Calculated formation energy, Debye temperature and shear modulus of crystals of three elements

The table lists formation energy, Debye temperature and shear modulus for 15 crystals of three elements. All values were calculated with PET-OMAD-S in UPET 0.3.1.

| crystal | formation energy (eV/atom) | elastic Debye temperature (K) | shear modulus (GPa) |
|---|---|---|---|
| Ta2MoB6 (R-3m) | -0.59 | 641.5 | 176 |
| TiTaRh6 (Fm-3m) | -0.64 | 461.9 | 142 |
| AlWMo2 (P4_2/mmc) | -0.17 | 464.2 | 133 |
| AlCuW (Imma) | -0.08 | 417.7 | 102 |
| Ta2GeC (Immm) | -0.17 | 334.5 | 76 |
| BaAl2C2 (P-3m1) | 0.01 | 534.8 | 76 |
| InBP2 (R3m) | 0.12 | 404.7 | 44 |
| CdHgP4 (F222) | -0.04 | 247.9 | 24 |
| CdPbSe2 (R-3m) | -0.50 | 198.3 | 24 |
| GaIn2Sb3 (I-4m2) | -0.08 | 205.6 | 22 |
| SnPbSe2 (P4/mmm) | -0.48 | 191.4 | 22 |
| Ca2InSb (Amm2) | -0.72 | 222.1 | 19 |
| Pd4Se5S3 (R3) | -0.29 | 208.6 | 18 |
| HgZnTe2 (P6_3mc) | -0.25 | 156.0 | 15 |
| CsK3Cl4 (Pm-3m) | -1.96 | 195.0 | 9 |

At 641.5 K, the Debye temperature of Ta2MoB6 is the highest in the table. The lowest is that of HgZnTe2, at 156.0 K. A higher Debye temperature mostly goes with a higher shear modulus here. The trend is not followed by Ca2InSb and CdPbSe2. The Debye temperature of Ca2InSb is higher (222.1 K, against 198.3 K for CdPbSe2), while the shear modulus of Ca2InSb, at 19 GPa, is lower than the 24 GPa of CdPbSe2. Averaged over the 3 crystals that contain tantalum, the Debye temperature is 479.3 K. Over the remaining crystals it is 287.2 K.